### Transverse speed of sound and density across crystals of space group P6_3mc that contain germanium

The table below holds calculated values of transverse speed of sound and density for 7 crystals of space group P6_3mc that contain germanium. All of them come from PBEsol runs in VASP.

```
crystal,transverse speed of sound (km/s),density (g/cm³)
SiGe,3.8,3.9
Si2GeC3,6.4,4.2
CaGe2,2.8,4.5
ZrNiGe,3.4,7.9
NbNiGe,3.2,8.8
HfNiGe,2.9,11.3
TaNiGe,2.8,12.2
```

We split the table: the 4 crystals that contain nickel average 3.1 km/s in transverse speed of sound, the others 4.3 km/s. The transverse speed of sound and the density largely move in opposite directions. Compare NbNiGe with CaGe2: NbNiGe has the higher transverse speed of sound (3.2 km/s versus 2.8 km/s) but the higher density (8.8 g/cm³ versus 4.5 g/cm³).